Effective electron mass and minimum direct gap computed for a set of crystals of space group Amm2 that contain oxygen

Each of the 8 crystals of space group Amm2 that contain oxygen in the table was calculated with PBEsol in CP2K, and the table gives the resulting effective electron mass and minimum direct gap.

\begin{tabular}{lrr}
\hline
crystal & electron mass (mₑ) & minimum direct gap (eV) \\
\hline
KHf2BiO6 & 1.1 & 3.8 \\
BaCaHf2O6 & 0.6 & 4.1 \\
Zr2HfGeO8 & 0.6 & 2.5 \\
KHf2AlO6 & 0.6 & 3.5 \\
TaVSb2O10 & 0.5 & 1.0 \\
ZrHfPb2O6 & 0.3 & 2.8 \\
HfSnPb2O6 & 0.3 & 2.2 \\
SrCaSn2O6 & 0.2 & 2.1 \\
\hline
\end{tabular}

There is a general tendency for a larger effective electron mass to go with a larger minimum direct gap. The comparison of TaVSb2O10 with ZrHfPb2O6 runs against the tendency: the effective electron mass of TaVSb2O10 is larger (0.5 mₑ against 0.3 mₑ), whereas its minimum direct gap is smaller (1.0 eV against 2.8 eV). The largest effective electron mass in the table belongs to KHf2BiO6 (1.1 mₑ), the smallest to SrCaSn2O6 (0.2 mₑ). Calculations of this kind do not show whether all of these crystals can be made, and some of them exist only on paper.